Calculations with r2SCAN in VASP supply the change in volume per atom and density of states near the Fermi level of 7 gold-doped crystals that contain silver, and these values make up the table below.

| crystal | crystal structure | defect | change in volume (%) | DOS within 0.4 eV of the Fermi level (states/eV per atom) |
|---|---|---|---|---|
| Ag2F | CdI2 type | Au-doped, cell of 27 atoms | 0.410 | 0.1 |
| Mg3InAg4 | R-3m | Au-doped, cell of 32 atoms | -0.076 | 0.3 |
| Ag | hcp | Au-doped, cell of 36 atoms | 0.077 | 0.3 |
| InCu2Ag3 | P-6m2 | Au-doped, cell of 24 atoms | 0.041 | 0.3 |
| AlAg | P3m1 | Au-doped, cell of 32 atoms | 0.040 | 0.3 |
| In2Ag | I4/mcm | Au-doped, cell of 24 atoms | -0.137 | 0.4 |
| Zr2Ag | I4/mmm | Au-doped, cell of 27 atoms | -0.143 | 0.7 |

On the whole, crystals with a larger change in volume per atom have a lower density of states near the Fermi level. The largest change in volume per atom in the table belongs to Au-doped Ag2F (0.410 %), the smallest to Au-doped Zr2Ag (-0.143 %).